Calculations with PBE+D3 in SIESTA provide the maximum zone-centre phonon frequency without LO shift, minimum optical phonon frequency and volume per atom of the 6 crystals of space group R3m gathered in the table below.

```
crystal  max. phonon at Γ, no LO shift (cm⁻¹)  min. optical phonon at Γ (cm⁻¹)  volume per atom (Å³)
InSe                                      226                            40.73                30.655
Mg2PCl                                    401                            76.28                25.304
GaInSb2                                   209                            37.18                32.919
InTe                                      206                            35.88                36.931
MgGeN2                                    785                           133.77                12.383
InS                                       291                            47.06                27.084
```

Indeed, if the crystals are sorted by volume per atom, they stand in exactly the reverse of their order by minimum optical phonon frequency, without a single exception. Of the crystals listed, InTe has the largest volume per atom, 36.931 Å³, and MgGeN2 the smallest, at 12.383 Å³. Where a single element is replaced by the next one down its group, the volume per atom rises each time, as the series InS 27.084 Å³, InSe 30.655 Å³, InTe 36.931 Å³ shows.